## Data on point defects in crystals that contain antimony: maximum shift of a host atom and outward shift of the neighbours

The table below lists the maximum shift of a host atom and outward shift of the neighbours of 11 point defects in crystals that contain antimony, all calculated with PBEsol in VASP 6.6.1.

```
crystal	crystal structure	defect	max. shift of a host atom (Å)	mean outward shift of neighbours (Å)
Al5GaSb6	Pm	Ga-on-Al antisite (site 3 of 5), cell of 24 atoms	0.014	-0.01
In4Sb3As	P-43m	In-on-As antisite, cell of 32 atoms	0.082	0.08
IrSb3	Im-3	Ir vacancy, cell of 31 atoms	0.101	-0.09
Al2In4Sb3As3	P3m1	Sb-on-In antisite (site 1 of 4), cell of 36 atoms	0.132	0.12
In3SbAs2	Cm	As-on-Sb antisite (site 2 of 2), cell of 24 atoms	0.168	-0.12
GaSb	wurtzite	Ga-on-Sb antisite, cell of 36 atoms	0.176	-0.17
Al2SbAs	R3m	Al-on-Sb antisite, cell of 28 atoms	0.194	-0.09
BiSbTe2Se	–	Se vacancy (next to 2 Bi and 4 Sb), sheet, cell of 19 atoms	0.199	-0.12
GaInSb2	P-4m2	Ga-on-Sb antisite, cell of 32 atoms	0.222	-0.19
Al6Sb3As2P	P31m	As vacancy, cell of 35 atoms	1.275	-0.42
AlIn2Sb3	P3m1	Sb vacancy (next to 3 Al and 1 In), cell of 23 atoms	1.399	-0.38
```

The maximum shift of a host atom is largest for the Sb vacancy in AlIn2Sb3, at 1.399 Å, and smallest for the Ga-on-Al antisite in Al5GaSb6, at 0.014 Å. The maximum shift of a host atom and the outward shift of the neighbours tend to move in opposite directions: where the maximum shift of a host atom is larger, the outward shift of the neighbours is mostly smaller. The tendency does not hold for every pair. The Sb-on-In antisite in Al2In4Sb3As3 has the larger maximum shift of a host atom (0.132 Å against 0.014 Å for the Ga-on-Al antisite in Al5GaSb6), yet its outward shift of the neighbours of 0.12 Å is larger than that of the Ga-on-Al antisite in Al5GaSb6, at -0.01 Å.